# The gap between filled and empty levels and maximum atomic spin moment of point defects in crystals that contain oxygen

We computed the gap between filled and empty levels and maximum atomic spin moment of 10 point defects in crystals that contain oxygen at the PBEsol+D3 level in SIESTA 5.4.2, and the table gathers the values. Structural relaxation was carried out separately, with PBE, ahead of these calculations.

```
crystal    crystal structure                                      defect  gap between filled and empty levels (eV)  max. spin moment of an atom (μB)
ZnGeO3                   R-3                  In-doped, cell of 40 atoms                                      0.00                               0.1
SiGeO4                   I-4                  Ga-doped, cell of 30 atoms                                      0.00                               0.2
MgZn3O4                Pm-3m            F interstitial, cell of 33 atoms                                      0.86                               0.5
In2Ge2O7                C2/m                                     14.3% N                                      0.42                               0.7
GeO2                  rutile                   N-doped, cell of 24 atoms                                      0.60                               0.8
AlGaIn2O6                 R3                Ga vacancy, cell of 39 atoms                                      0.00                               0.3
ZnO                 wurtzite                   N-doped, cell of 36 atoms                                      0.00                               0.4
Al3BiO6                   R3                  Ge-doped, cell of 40 atoms                                      0.24                               0.3
CsAlO2                 Fd-3m                  Sn-doped, cell of 32 atoms                                      0.31                               0.3
ZnCdO2                  P3m1  Zn vacancy (site 2 of 2), cell of 31 atoms                                      0.00                               0.4
```

Crystals with a larger gap between filled and empty levels mostly show a larger maximum atomic spin moment too, although not every pair need follow this. One departure concerns Ge-doped Al3BiO6 and N-doped ZnO. With 0.24 eV, Ge-doped Al3BiO6 has a larger gap between filled and empty levels than N-doped ZnO with 0.00 eV, but its maximum atomic spin moment is smaller: 0.3 μB compared with 0.4 μB. Sn-doped CsAlO2 and the Zn vacancy in ZnCdO2 form a further exception. At 0.31 eV, Sn-doped CsAlO2 has a larger gap between filled and empty levels than the Zn vacancy in ZnCdO2, which reaches 0.00 eV. Its maximum atomic spin moment, however, is smaller than that of the Zn vacancy in ZnCdO2, with 0.3 μB against 0.4 μB.